Below are the calculated formation energy, shear modulus and elastic constant C13 of 8 crystals that contain rubidium. The calculations used PBE as implemented in VASP.

<table>
<tr><th>crystal</th><th>structure</th><th>formation energy (eV/atom)</th><th>shear modulus (GPa)</th><th>C13 (GPa)</th></tr>
<tr><td>RbLiSO4</td><td>P6_3</td><td>−1.92</td><td>18.3</td><td>21.1</td></tr>
<tr><td>RbLiS</td><td>P6_3/mmc</td><td>−1.15</td><td>17.9</td><td>12.1</td></tr>
<tr><td>RbScCdN2</td><td>P-4m2</td><td>−0.34</td><td>17.2</td><td>10.3</td></tr>
<tr><td>Rb2PdC2</td><td>P-3m1</td><td>−0.03</td><td>13.4</td><td>9.0</td></tr>
<tr><td>Rb2IBr</td><td>P4/mmm</td><td>−1.67</td><td>5.7</td><td>4.0</td></tr>
<tr><td>CsRbBr2</td><td>R-3m</td><td>−1.85</td><td>5.7</td><td>8.6</td></tr>
<tr><td>CsRbI2</td><td>R-3m</td><td>−1.64</td><td>4.4</td><td>7.2</td></tr>
<tr><td>Cs2Rb2PCl</td><td>R-3m</td><td>−0.75</td><td>4.3</td><td>5.1</td></tr>
</table>

The highest formation energy in the table belongs to Rb2PdC2 (−0.03 eV/atom), the lowest to RbLiSO4 (−1.92 eV/atom). In this table, shear modulus and formation energy show no clear relation to each other.